I ran r2SCAN calculations in the unnamed code for 7 films that contain silicon, and the table gives the resulting band gap, electron affinity, ionisation energy and surface energy relative to the bulk and H2.

```
crystal          crystal structure              film  band gap (eV)  electron affinity (eV)  ionisation energy (eV)  surface energy against bulk and H2 (J/m²)
SiC(10-10)                  P6_3mc   5.4 Å, H-capped            3.6                    1.72                    5.30                                     -0.013
SiSn(010)                       Cm   4.2 Å, H-capped            2.0                    3.05                    5.09                                      0.252
Si2Ge3Sn(11-20)               P3m1   6.1 Å, H-capped            1.7                    3.13                    4.83                                      0.208
Si3Sn(11-20)                   R3m  10.2 Å, H-capped            1.2                    3.51                    4.72                                      0.094
SiGe2Sn(100)                Pmn2_1   8.2 Å, H-capped            1.4                    3.32                    4.69                                      0.281
SiGe(110)              zinc blende  13.9 Å, H-capped            1.1                    3.42                    4.56                                      0.239
Si5C(100)                    I-4m2   5.4 Å, H-capped            0.5                    3.75                    4.27                                     -0.271
```

SiC(10-10) had the highest ionisation energy in the table (5.30 eV), and Si5C(100) had the lowest ionisation energy (4.27 eV). Crystals with a larger band gap mostly had a higher ionisation energy as well. SiGe2Sn(100) and Si3Sn(11-20) did not fit this. The band gap of SiGe2Sn(100) was larger (1.4 eV against 1.2 eV), but its ionisation energy was lower, 4.69 eV against 4.72 eV.